The formation energy and volume per atom of crystals that contain mercury

The following table gives the calculated formation energy and volume per atom of 6 crystals that contain mercury. The calculations were carried out with SOGGA in VASP.

```
crystal              formation energy (eV/atom)  volume per atom (Å³)
Cu2HgSiO4 (Pmn2_1)                      −1.2023                 11.71
CdHgO2 (P4/nmm)                         −0.6305                 13.54
Cu2HgSnSe3S (Cm)                        −0.2541                 23.01
Cu2HgSiS4 (Pmn2_1)                      −0.4266                 18.56
Cu2HgSnSe2S2 (Fmm2)                     −0.2705                 22.18
Cu2HgSnSeS3 (Cm)                        −0.2948                 21.36
```

Of all entries, the volume per atom of Cu2HgSnSe3S is the largest, with 23.01 Å³. The volume per atom of Cu2HgSiO4 is the smallest, with 11.71 Å³. Without a single exception, the sequence of the crystals by the formation energy is the same as their sequence by the volume per atom. When the 3 crystals that contain selenium are taken separately, their volumes per atom average 22.18 Å³. The other crystals average 14.60 Å³.